**Crystals of space group Imm2: formation energy, mean nearest-neighbour distance and density**

For 13 crystals of space group Imm2, the table gives the formation energy, mean nearest-neighbour distance and density obtained from PBE calculations in VASP. The mean atomic mass is not a calculated result but follows from the formula.

```
crystal      formation energy (eV/atom)  mean atomic mass (u)  mean nearest-neighbour distance (Å)  density (g/cm³)
SiGe3O8                           -1.85                 31.16                               1.8466            5.556
Ga3PN2                            -0.29                 44.69                               2.0407            5.160
CoNi2Si4Ge2                       -0.30                 48.21                               2.3537            5.742
ZrHfTi3N5                         -1.71                 48.34                               2.1576            7.572
Ga2SeS2                           -0.62                 56.51                               2.3536            3.946
ZnCd3O4                           -1.06                 58.33                               2.1795            6.444
ZnCdSn2O4                         -1.08                 59.90                               2.1202            5.337
Zn3Ge3Sb4F4                       -0.66                 69.79                               2.2902            5.330
Ga3In2As5                         -0.29                 81.34                               2.5283            5.197
LaZnCu                            -0.29                 89.28                               2.7825            6.898
In7Sb4P3                          -0.13                 98.84                               2.7231            5.141
Al4W4BiSb3                         0.21                118.13                               2.7864           11.041
BeHg2Te3                          -0.19                132.17                               2.6011            6.988
```

In general, a higher mean atomic mass goes with a larger mean nearest-neighbour distance in this table. Compare ZnCdSn2O4 and CoNi2Si4Ge2. Although the mean atomic mass of ZnCdSn2O4 is higher (59.90 u against 48.21 u), its mean nearest-neighbour distance (2.1202 Å) is smaller than the 2.3537 Å of CoNi2Si4Ge2. Among these crystals, Al4W4BiSb3 has the largest mean nearest-neighbour distance, at 2.7864 Å, while SiGe3O8 has the smallest, at 1.8466 Å.